Calculated density and volume per atom of crystals that contain titanium

This table contains 17 crystals that contain titanium. For each, the density and volume per atom were calculated with AM05 in VASP.

```
crystal     structure  density (g/cm³)  volume per atom (Å³)
Hf3TiSi4         Cmmm             8.08                  17.9
Sr2ZrTiO6        I4/m             5.32                  12.8
ZrTiO4          I-4m2             4.38                  12.8
ZrTiSi4          F222             4.65                  15.0
Ti3W5             R32            13.96                  15.8
BaNaTiBiO6      F-43m             6.42                  13.3
Ti3Ga        P6_3/mmc             5.63                  15.7
ZrTiPb2O6        P4mm             7.89                  13.7
TiSiO4          I-4m2             3.84                  10.1
Sr2ZrTiO6        Pmm2             5.15                  13.2
TiWMo2Si8       I-4m2             6.74                  13.3
ZrHfTi2O8         P-1             5.96                  11.5
Hf2Ti7           Amm2             7.25                  17.6
TiN                Cm             4.98                  10.3
TiNbAl2Ni4     P4/mmm             7.03                  12.7
Sr2TiSnO6        I4/m             5.77                  12.6
TiSiO4           Cmmm             4.24                   9.1
```

As a tendency, the crystals with the larger volumes per atom also have the higher densities. The tendency does not hold for ZrTiSi4 compared with TiNbAl2Ni4. Although the volume per atom of ZrTiSi4 is larger, at 15.0 Å³ against 12.7 Å³, its density of 4.65 g/cm³ is lower than the 7.03 g/cm³ of TiNbAl2Ni4. A further exception concerns Sr2ZrTiO6 (Pmm2) and ZrHfTi2O8: Sr2ZrTiO6 (Pmm2) has the larger volume per atom (13.2 Å³ against 11.5 Å³), yet its density is lower (5.15 g/cm³ against 5.96 g/cm³). The relation used is simple: density equals mean atomic mass over volume per atom. The factor 1.6605 converts u/Å³ to g/cm³. Ti3W5 and Ti3Ga have nearly the same volume per atom (15.8 Å³ and 15.7 Å³) but clearly different densities (13.96 g/cm³ and 5.63 g/cm³).